The table lists the mean nearest-neighbour distance, band gap and ionisation energy of 19 films with (100) faces that contain tellurium, calculated with PBE in VASP 6.6.1.

```
crystal           crystal structure                    film  mean nearest-neighbour distance (Å)  band gap (eV)  ionisation energy (eV)
LaSbTe(100)                  P4/nmm                   4.4 Å                               3.0690            0.2                     4.9
Pb5Te4Se(100)                  C2/m                  13.2 Å                               3.0378            0.9                     4.8
InTe(100)                    I4/mcm                   8.6 Å                               2.9938            0.7                     5.1
Pb3TeSe2(100)                  Immm                   8.9 Å                               2.9237            0.8                     4.6
CdHg4Te5(100)                 I-4m2                   4.7 Å                               2.7927            1.3                     5.1
RbCuTe(100)                  P4/nmm                   4.7 Å                               2.7895            0.5                     2.3
SnPbTeS(100)                   Pmmn                   4.4 Å                               2.7459            0.6                     4.1
ZnHg4Te5(100)                 I-4m2                   4.6 Å                               2.7406            1.3                     5.1
Hg5Te3Se2(100)                 Imm2                   9.2 Å                               2.7024            0.6                     5.1
Cd3TeSeS(100)                  Imm2                   8.9 Å                               2.6157            1.2                     5.4
Zn4CdTe4S(100)                 Imm2                   8.7 Å                               2.5293            1.7                     5.4
MgCd4TeS4(100)                I-4m2                   6.4 Å                               2.5266            1.1                     5.1
Zn3Cd2TeSe4(100)               Imm2                   4.2 Å                               2.4794            2.0                     5.6
Pd2TeSe3(100)                  P2_1                  18.2 Å                               2.4600            0.5                     4.7
Zn4HgTeSe4(100)                Imm2                   4.2 Å                               2.4513            1.7                     5.5
LaCuTeO(100)                 P4/nmm                   6.3 Å                               2.4271            0.8                     3.0
CaHfTeO2(100)                  I4mm                   7.6 Å                               2.2405            1.1                     3.0
Cs2TeC2SN2(100)                   –  8 Å, Te at the surface                               1.8581            3.5                     5.1
HgWTeO6(100)                P-42_1m                   5.3 Å                               1.8525            3.0                     7.3
```

Across the table, the ionisation energy tends to be higher in crystals whose band gap is larger. CaHfTeO2(100) departs from this pattern relative to Hg5Te3Se2(100). Its band gap is larger, 1.1 eV against 0.6 eV, while its ionisation energy is lower, 3.0 eV against 5.1 eV. LaCuTeO(100) compared with LaSbTe(100) gives a second exception. Its band gap is larger (0.8 eV against 0.2 eV), and its ionisation energy is nevertheless lower (3.0 eV against 4.9 eV). The band gap is largest for Cs2TeC2SN2(100) (3.5 eV) and smallest for LaSbTe(100) (0.2 eV).